Crystals that contain silicon: mean nearest-neighbour distance and density

We calculated the mean nearest-neighbour distance and density of 8 crystals that contain silicon with PET-MAD-S 1.6. The calculations used UPET 0.3.1. The table gives the results. The column for mean atomic mass is derived from the formula rather than calculated.

```
crystal,mean nearest-neighbour distance (Å),density (g/cm³),mean atomic mass (u)
Si2Ge3Pb5 (Cm),2.63,7.0,131.01
Ta2SiC (Pmm2),2.35,11.7,100.50
HfSi2 (Cmcm),2.55,8.1,78.22
Zr2Si (P-62m),2.79,5.9,70.18
Hf3Si3P8 (Imm2),2.35,5.1,61.97
Si6GeSn (Amm2),2.40,3.4,44.98
SiGe3O8 (R-3),1.84,6.2,31.16
Si7C5 (Cm),1.87,3.0,21.39
```

Crystals with a higher mean atomic mass tend to have a higher density. An exception is Hf3Si3P8. Its mean atomic mass of 61.97 u is higher than the 31.16 u of SiGe3O8. Its density of 5.1 g/cm³ is lower than the 6.2 g/cm³ of SiGe3O8. Hf3Si3P8 has heavier atoms than SiGe3O8, yet a lower density. Its volume per atom of 20.06 Å³, against 8.29 Å³ for SiGe3O8, accounts for this. The density ranges from 3.0 g/cm³ for Si7C5 to 11.7 g/cm³ for Ta2SiC.